## Reading a table of densities of states near the Fermi level for crystals of four elements

We calculated the densities of states near the Fermi level of 9 crystals of four elements with AM05, running the calculations in Quantum ESPRESSO 7.5. The table gathers the results. Before these calculations, the crystal structures had been relaxed with a different method, LDA. One column needs no calculation at all: the mean atomic mass comes straight from the formula.

| crystal | structure | DOS within 0.2 eV of the Fermi level (states/eV per atom) | mean atomic mass (u) |
|---|---|---|---|
| MnFeCo3Pt3 | Pmmm | 1.40 | 109.1 |
| Fe2Ni2Pd3Ir | Pmmm | 0.84 | 92.6 |
| Fe2CoNi2Pd3 | Pmmm | 0.59 | 75.9 |
| La2RuBiO6 | Fm-3m | 0.40 | 68.4 |
| MnFeCo3Ni3 | Pmmm | 1.26 | 58.0 |
| Sr2TaSnO6 | P4/mmm | 0.38 | 57.1 |
| La2AlRuO6 | Fm-3m | 0.41 | 50.2 |
| ZrTiSi3Ge | C2 | 0.34 | 49.3 |
| Sr2RuSnO6 | P4/mmm | 0.40 | 49.1 |

As a rough rule, crystals with a higher density of states near the Fermi level also tend to have a higher mean atomic mass. Not every pair follows this rule. MnFeCo3Ni3 has a higher density of states near the Fermi level than Fe2CoNi2Pd3 (1.26 states/eV per atom against 0.59 states/eV per atom), yet its mean atomic mass is lower: 58.0 u against 75.9 u. Group the crystals by whether they contain iron. The 4 that do have a mean density of states near the Fermi level of 1.02 states/eV per atom, the others one of 0.39 states/eV per atom. The highest density of states near the Fermi level belongs to MnFeCo3Pt3 (1.40 states/eV per atom), the lowest to ZrTiSi3Ge (0.34 states/eV per atom).